**Crystals that contain oxygen: longitudinal speed of sound, density and Young's modulus**

We begin with a table of 16 crystals that contain oxygen and their longitudinal speed of sound, density and Young's modulus. The values come from calculations with PBEsol, carried out in the unnamed code.

| crystal | structure | longitudinal speed of sound (km/s) | density (g/cm³) | Young's modulus (GPa) |
|---|---|---|---|---|
| NbWO4 | Cmmm | 7.311 | 8.34 | 326.75 |
| SrTaNO2 | I4/mcm | 6.645 | 8.18 | 312.75 |
| Ba2TiTaO6 | Fm-3m | 6.513 | 7.63 | 267.85 |
| Y3BiSe2O4 | Amm2 | 4.478 | 6.67 | 91.51 |
| Cs2AgAuO2 | Fmmm | 2.443 | 6.37 | 25.22 |
| YGa2InO6 | P-3m1 | 6.759 | 6.12 | 196.49 |
| MgZn3Cd2O6 | R3 | 5.283 | 5.72 | 83.97 |
| CaRu2O6 | P-31m | 5.660 | 5.04 | 113.86 |
| YCdBrO2 | P2_1/m | 3.896 | 4.99 | 47.18 |
| NiMoO4 | Cmcm | 5.212 | 4.94 | 111.76 |
| KNaSb2O6 | R3 | 4.619 | 4.58 | 79.82 |
| SiSnN2O | Cc | 5.619 | 4.25 | 118.16 |
| Mg2Nb2O7 | C2/m | 6.248 | 3.88 | 90.10 |
| ScBiO4 | I-4 | 2.124 | 3.30 | 12.03 |
| Si2CO6 | C2 | 7.492 | 2.93 | 149.69 |
| ZrTiSi2O8 | P1 | 3.602 | 2.45 | 31.66 |

There is a tendency in the table for the longitudinal speed of sound to be higher where the Young's modulus is higher. The tendency is not without exceptions. Compare SrTaNO2 with Si2CO6: the Young's modulus of SrTaNO2, 312.75 GPa, is higher than the 149.69 GPa of Si2CO6, and yet the longitudinal speed of sound of SrTaNO2, 6.645 km/s, is lower than that of Si2CO6, 7.492 km/s. The longitudinal speed of sound of Si2CO6, 7.492 km/s, is the highest in the table, while that of ScBiO4, 2.124 km/s, is the lowest.